### Computed values of density, volume per atom and lattice thermal conductivity at 300 K for crystals of space group P-4m2 that contain phosphorus

For 6 crystals of space group P-4m2 that contain phosphorus, the density, volume per atom and lattice thermal conductivity at 300 K were calculated with PET-MAD-S 1.6, using UPET, and the results are collected in the following table. The mean atomic mass is not a result of the calculations but follows directly from the chemical formula.

```
crystal    density (g/cm³)  volume per atom (Å³)  mean atomic mass (u)  lattice thermal conductivity at 300 K (W/(m K))
In4AsP3               4.93                26.380                  78.4                                               36
Ga4AsP3               4.45                20.843                  55.8                                               40
GaBP2                 3.80                15.583                  35.6                                               95
AlInP2                3.68                22.966                  50.9                                               34
Al2GaInP4             3.47                21.662                  45.3                                               29
GaAlP2                3.23                20.393                  39.7                                               49
```

On the whole, a higher mean atomic mass is accompanied by a larger volume per atom, though some exceptions occur. The trend does not hold for Ga4AsP3 and AlInP2: although Ga4AsP3 has the higher mean atomic mass of the two (55.8 u against 50.9 u), its volume per atom of 20.843 Å³ is smaller than the 22.966 Å³ of AlInP2. Of the crystals listed, In4AsP3 has the largest volume per atom (26.380 Å³), while GaBP2 has the smallest volume per atom (15.583 Å³).